# Heat capacity at 300 K, transverse speed of sound and entropy at 298 K for a set of crystals of space group P-4m2 that contain tellurium

For 12 crystals of space group P-4m2 that contain tellurium I computed the heat capacity at 300 K, transverse speed of sound and entropy at 298 K with PBEsol in Quantum ESPRESSO 7.5, and the results are collected in the table below. The mean atomic mass in the table is not a calculated result but follows directly from the formula.

```
crystal	isobaric heat capacity at 300 K (J/(K·mol of atoms))	transverse speed of sound (km/s)	mean atomic mass (u)	entropy at 298 K (J/(K·mol of atoms))
Be2TeS	19.8	3.5	44.42	21
Be2TeSe	20.3	3.1	56.15	24
Zn2TeS	23.6	2.3	72.60	36
Mg2TeSe	23.3	1.9	63.80	36
Zn2TeSe	24.0	2.2	84.33	39
MgZnTe2	23.8	1.9	86.22	40
Cd2TeS	23.9	1.7	96.12	42
MgCdTe2	23.9	1.6	97.98	43
ZnCdTe2	24.3	1.8	108.25	44
Cd2TeSe	24.3	1.6	107.85	45
MgHgTe2	24.0	1.5	120.02	46
HgCdTe2	24.5	1.4	142.05	50
```

Looking at the transverse speed of sound, the extremes are Be2TeS at 3.5 km/s and HgCdTe2 at 1.4 km/s. There is a general tendency for the transverse speed of sound to be lower where the entropy at 298 K is higher, with some exceptions.

One pair that goes against the trend is Zn2TeSe and Mg2TeSe. The entropy at 298 K is 39 J/(K·mol of atoms) for Zn2TeSe and 36 J/(K·mol of atoms) for Mg2TeSe, while the transverse speed of sound is 2.2 km/s and 1.9 km/s, so the transverse speed of sound of Zn2TeSe is higher despite its higher entropy at 298 K. For MgZnTe2 1.9 km/s, MgCdTe2 1.6 km/s, MgHgTe2 1.5 km/s the transverse speed of sound goes down with each step down the group.